Minimum direct gap, density and volume per atom for a set of crystals of space group P3m1

Calculations with VASP at the r2SCAN level have now been completed for 7 crystals of space group P3m1, and the table gives their minimum direct gap, density and volume per atom. The column of mean atomic masses follows from each formula and needs no calculation.

| crystal | minimum direct gap (eV) | density (g/cm³) | mean atomic mass (u) | volume per atom (Å³) |
|---|---|---|---|---|
| Cd2HgSe3 | 0.3 | 6.3 | 110.4 | 29.2 |
| ZnCd3Se2S2 | 1.2 | 5.1 | 78.1 | 25.6 |
| NaAgBr2 | 2.3 | 4.8 | 72.7 | 25.1 |
| Ga2In2As3P | 0.5 | 5.2 | 78.1 | 24.9 |
| NaAgCl2 | 2.5 | 3.9 | 50.4 | 21.6 |
| ScBiO3 | 1.9 | 7.5 | 60.4 | 13.3 |
| NaAgF2 | 1.4 | 5.3 | 42.2 | 13.2 |

For minimum direct gap, the range runs from 0.3 eV for Cd2HgSe3 up to 2.5 eV for NaAgCl2. As a rule, a higher mean atomic mass goes along with a smaller minimum direct gap in this table. The trend does not hold for NaAgBr2 and NaAgF2. Although NaAgBr2 has the higher mean atomic mass (72.7 u against 42.2 u), its minimum direct gap is larger: 2.3 eV against 1.4 eV.